**Crystals of two elements: volume per atom, Young's modulus and density**

Calculations with HSE06 in the unnamed code gave the volume per atom, Young's modulus and density of the 13 crystals of two elements in this table.

```
crystal   structure  volume per atom (Å³)  Young's modulus (GPa)  density (g/cm³)
CoGe2        rutile                 16.24                  152.1             6.96
TaNb5         F-43m                 18.44                  144.9             9.69
Al5Mo           R32                 15.18                  230.8             4.21
VRu3     Cu3Au type                 13.19                  426.9            11.15
PdGe      NiAs type                 16.72                   69.9             8.89
VMo3          Fm-3m                 14.76                  296.4             9.53
Ag3P      ReO3 type                 27.87                   32.6             5.28
PtPb2      fluorite                 25.47                   50.5            13.25
CO2           I-42d                  7.55                  327.0             3.23
Pd3Se2          R32                 18.78                   92.2             8.44
NbO2           C2/m                 13.41                  168.9             5.16
TaPd         P4/nmm                 16.35                  238.1            14.59
CoGe2        I4/mcm                 13.44                  184.7             8.41
```

The highest Young's modulus belongs to VRu3, at 426.9 GPa, and the lowest Young's modulus to Ag3P, at 32.6 GPa. Where the Young's modulus is higher, the volume per atom tends to be smaller. The tendency does not hold for TaPd against NbO2. With a Young's modulus of 238.1 GPa against 168.9 GPa, TaPd still has a volume per atom of 16.35 Å³, which is larger than the 13.41 Å³ of NbO2.